We compute the band gap, electron affinity and ionisation energy of 7 films that contain silicon with vdW-DF-cx, using SIESTA 5.4.2, and collect the results in the table below. We relax all crystal structures with PBE before these calculations.

| crystal | crystal structure | film | band gap (eV) | electron affinity (eV) | ionisation energy (eV) |
|---|---|---|---|---|---|
| Y2Si2O7(110) | C2/m | 5.4 Å | 3.8 | 2.19 | 5.96 |
| Si2N2O(010) | Cmc2_1 | 8.3 Å | 2.9 | 3.74 | 6.61 |
| SiGeO4(001) | P2_1/c | 9.4 Å | 2.5 | 4.61 | 7.08 |
| Si2Ge(001) | C2/m | 3.8 Å, H-capped | 2.0 | 3.02 | 5.00 |
| SiGe(100) | Pmma | 5.9 Å, H-capped | 1.7 | 3.13 | 4.79 |
| ZnSiN2(11-20) | R3m | 4.6 Å | 1.0 | 4.46 | 5.48 |
| Al4SiC2(11-20) | R-3m | 7.1 Å | 0.3 | 3.79 | 4.07 |

The band gap and the ionisation energy follow a common trend: where the band gap is larger, the ionisation energy is usually higher too. Compared with SiGeO4(001), Y2Si2O7(110) has a larger band gap (3.8 eV against 2.5 eV), yet a lower ionisation energy (5.96 eV against 7.08 eV), contrary to the trend. For the 3 entries that contain oxygen, the average ionisation energy comes to 6.55 eV, while the remaining entries average 4.83 eV.